For 7 point defects in crystals that contain silicon we calculated the maximum atomic spin moment, maximum shift of a host atom, defect formation energy and gap between filled and empty levels with PBEsol, using VASP 6.6.1, and collected the results in the table below.

```
crystal    crystal structure                                      defect  max. spin moment of an atom (μB)  max. shift of a host atom (Å)  defect formation energy (eV)  gap between filled and empty levels (eV)
Zr3Si3N8                  R3  N vacancy (next to 2 Si), cell of 27 atoms                               0.1                           0.31                          3.74                                      0.17
ZnSiN2                   R3m  N vacancy (next to 1 Si), cell of 27 atoms                               0.1                           0.28                          1.89                                      0.02
SiGeSnN4                  Cc   N vacancy (site 1 of 4), cell of 27 atoms                               0.1                           0.41                          2.07                                      0.19
Si5GeN8                  I-4  N vacancy (next to 3 Si), cell of 27 atoms                               0.2                           0.19                          5.28                                      0.00
Si3N4                   P31c            N interstitial, cell of 29 atoms                               0.3                           0.99                          4.83                                      0.53
Hf2SiSnO8              I-4m2  Hf vacancy (4-fold site), cell of 23 atoms                               0.4                           0.26                         17.44                                      0.00
Si2SnO6                   C2                Sn vacancy, cell of 35 atoms                               0.7                           0.26                         12.12                                      0.29
```

As a rule, the gap between filled and empty levels is larger where the maximum shift of a host atom is larger. This is a tendency, not a strict law. The N vacancy in Zr3Si3N8 and the Sn vacancy in Si2SnO6 go against this tendency. The N vacancy in Zr3Si3N8 has the larger maximum shift of a host atom of the two (0.31 Å against 0.26 Å), yet its gap between filled and empty levels (0.17 eV) is smaller than that of the Sn vacancy in Si2SnO6 (0.29 eV). Each defect is neutral. Its energy is for atoms taken from or returned to the pure elements.